The 8 crystals that contain sulfur below are listed with their minimum optical phonon frequency, elastic constant C11 and elastic constant C33, computed by PET-OMAD-S+D3(BJ) in UPET.

```
crystal          min. optical phonon at Γ (cm⁻¹)  C11 (GPa)  C33 (GPa)
BiPS4 (I-4)                                 52.4         83       44.6
BiSb3S6 (R3m)                               27.4         86       58.2
Bi2TeSeS (R3m)                              48.3         84       58.8
BaNa2S2 (P-3m1)                            111.1         67       59.8
BiSbTe2S (R3m)                              47.6         86       63.1
ScBi2SbS6 (R3m)                             25.9         91       63.5
NaVSeS (P-6m2)                              57.3        154      151.2
GaBiSO6 (P312)                              96.3        308      210.8
```

The table shows a broad positive relation between elastic constant C11 and elastic constant C33: a higher elastic constant C11 usually accompanies a higher elastic constant C33. A deviation: BiSb3S6 has elastic constant C11 86 GPa and elastic constant C33 58.2 GPa, while BaNa2S2 has elastic constant C11 67 GPa and elastic constant C33 59.8 GPa. Although the elastic constant C11 of BiSb3S6 is higher, its elastic constant C33 is lower. Extremes of elastic constant C11: maximum 308 GPa (GaBiSO6), minimum 67 GPa (BaNa2S2).